Crystals of space group Cm: density and volume per atom

Please find below the density and volume per atom of 16 crystals of space group Cm, which I calculated with PBEsol in VASP.

\begin{tabular}{lrr}
\hline
crystal & density (g/cm³) & volume per atom (Å³) \\
\hline
CdH2O2 & 4.95 & 9.81 \\
Ta3Nb3C2N4 & 11.78 & 10.59 \\
HfTiN2O & 8.40 & 10.69 \\
ZrSiC2 & 4.54 & 13.10 \\
Ta5NbN3 & 14.61 & 13.13 \\
ZrNb2Pb3O9 & 8.49 & 13.59 \\
Ta3NbO10 & 6.84 & 13.80 \\
NbW4Mo2 & 15.30 & 15.82 \\
Al3GaS6 & 3.06 & 18.59 \\
Al2Ga3Sb3N2 & 5.52 & 19.76 \\
Al6SbAsP4 & 3.02 & 22.13 \\
In3AsPN & 5.69 & 22.59 \\
Sb4AsPS4 & 5.26 & 22.76 \\
HfSnSe2S2 & 5.91 & 24.31 \\
Ga3In2As5 & 5.45 & 24.80 \\
SbAs3Te5Se & 6.44 & 27.42 \\
\hline
\end{tabular}

At 27.42 Å³, the volume per atom of SbAs3Te5Se is the largest in the table. That of CdH2O2, at 9.81 Å³, is the smallest. As far as this table shows, the density gives no clear indication of the volume per atom. The density of a crystal equals its mean atomic mass over its volume per atom. If the mass is given in u and the volume in Å³, a factor of 1.6605 converts the quotient to g/cm³. Of the crystals in the table, 5 contain arsenic. Their mean volume per atom is 23.94 Å³, while that of the others is 14.84 Å³. It is worth keeping in mind that not all of these crystals are necessarily possible to make. Calculations like these cannot tell, and some exist only on paper.